We have now calculated the minimum direct gaps for 8 crystals that contain copper, using SCAN in VASP, and the results are collected in the table. The crystal structures were relaxed beforehand with PBEsol. The mean atomic mass in the table follows from the formula alone, so no calculation was needed for it.

```
crystal        structure  minimum direct gap (eV)  mean atomic mass (u)
GaCuPCl       I2_12_12_1                      1.2                 49.92
Rb2Ti2Cu2PN3        Fmm2                      1.1                 46.68
CuScO2              R-3m                      2.5                 35.12
AlCuO2              R-3m                      2.9                 30.63
Cu2ZnSnS4            I-4                      0.4                 54.93
CaCu2SnSe4           I-4                      0.2                 75.22
CdCu2SnO4           C2/m                      0.7                 52.78
CsCuCl3           C222_1                      0.5                 60.56
```

The minimum direct gap is largest for AlCuO2 and smallest for CaCu2SnSe4, with values of 2.9 eV and 0.2 eV. On the whole, the minimum direct gap goes down as the mean atomic mass goes up, although some crystals may not fit the trend. GaCuPCl and Rb2Ti2Cu2PN3 go against this. The mean atomic mass of GaCuPCl is higher (49.92 u versus 46.68 u), but its minimum direct gap, 1.2 eV, is larger than the 1.1 eV of Rb2Ti2Cu2PN3. Averaged over the 3 crystals that contain oxygen, the minimum direct gap is 2.0 eV. The other crystals average 0.7 eV.